The values in the table are computed ones: the density, mean nearest-neighbour distance and band gap of 12 crystals of space group F-43m that contain sulfur, from r2SCAN runs in the unnamed plane-wave code.

```
crystal    density (g/cm³)  mean nearest-neighbour distance (Å)  band gap (eV)
BeSO4                1.971                                1.482           6.76
TaTeS                7.609                                2.585           0.00
MoTeS                6.219                                2.525           0.00
CsCuMoS4             2.651                                2.479           1.68
CsAgMoS4             2.512                                2.546           2.07
CsLiMoS4             2.140                                2.507           1.81
NbTeS                5.568                                2.592           0.00
ZnSO4                2.269                                1.539           5.27
HgSO4                3.286                                1.588           2.29
CsHgMoS4             2.723                                2.600           0.00
LiTi4CuS8            3.399                                2.327           0.00
CsInMoS4             2.045                                2.658           0.97
```

There is a tendency in the table: a higher density mostly comes with a smaller band gap. An example that breaks the trend is HgSO4, which has a higher density than CsInMoS4 (3.286 g/cm³ and 2.045 g/cm³) but a band gap that is larger (2.29 eV and 0.97 eV). Among these crystals, BeSO4 has the lowest density, 1.971 g/cm³, while TaTeS has the highest density, 7.609 g/cm³. Averaged over the 3 crystals that contain tellurium, the density is 6.465 g/cm³. For the remaining crystals the average is 2.555 g/cm³.